Calculated lattice parameter a and electron–phonon coupling constant for crystals of space group Fm-3m that contain oxygen

Each row of the table is one of 10 crystals of space group Fm-3m that contain oxygen, and the columns give the lattice parameter a and electron–phonon coupling constant. All values come from calculations with r2SCAN, run in the unnamed code.

```
crystal    a (Å)  electron–phonon coupling λ
K2NbRuO6   7.859                       0.214
K2ZrRuO6   7.995                       0.163
Ba2TiTaO6  8.100                       0.170
Ba2HfTaO6  8.266                       0.208
Ba2ZrTaO6  8.297                       0.202
Sc6Ga2O    8.741                       0.614
Sc6Al2O    8.828                       0.574
Sc6In2O    8.974                       0.483
Mg2Sc6O    9.097                       0.467
Y6Al2O     9.565                       0.558
```

Crystals with a larger electron–phonon coupling constant mostly have a larger lattice parameter a as well, though not in every case. Compare Sc6Ga2O with Mg2Sc6O. Although Sc6Ga2O has the larger electron–phonon coupling constant (0.614, against 0.467 for Mg2Sc6O), its lattice parameter a of 8.741 Å is smaller than the 9.097 Å of Mg2Sc6O. K2NbRuO6 and Ba2TiTaO6 also go against the tendency. Of the two, K2NbRuO6 has the larger electron–phonon coupling constant (0.214 versus 0.170), and still its lattice parameter a is smaller, with 7.859 Å for K2NbRuO6 against 8.100 Å for Ba2TiTaO6.